Values for lattice parameter a and Fermi velocity of 14 crystals of space group R3m come from LDA calculations run in GPAW.

| crystal | a (Å) | mean Fermi velocity (×10⁵ m/s) |
|---|---|---|
| NbSeS | 3.33 | 2.376 |
| LiAlPBr | 4.12 | 2.457 |
| NbTe2 | 3.59 | 2.543 |
| NbS2 | 3.27 | 2.639 |
| TaTe2 | 3.60 | 2.680 |
| TaSe2 | 3.39 | 2.835 |
| TaS2 | 3.27 | 2.867 |
| ZrAs | 3.71 | 3.306 |
| HfTiC | 3.14 | 3.371 |
| HfMoC | 3.12 | 3.395 |
| GaAgSeS | 3.58 | 3.749 |
| ZnGeAs2 | 3.97 | 5.075 |
| SnTeSe | 3.97 | 6.890 |
| Si3C | 3.32 | 8.049 |

Sorting by the lattice parameter a does not sort the Fermi velocity in any clear way. With almost equal lattice parameter a (3.33 Å and 3.32 Å), NbSeS and Si3C still differ clearly in Fermi velocity (2.376 ×10⁵ m/s and 8.049 ×10⁵ m/s). Down the group, the Fermi velocity goes down step by step (TaS2 2.867 ×10⁵ m/s, TaSe2 2.835 ×10⁵ m/s, TaTe2 2.680 ×10⁵ m/s).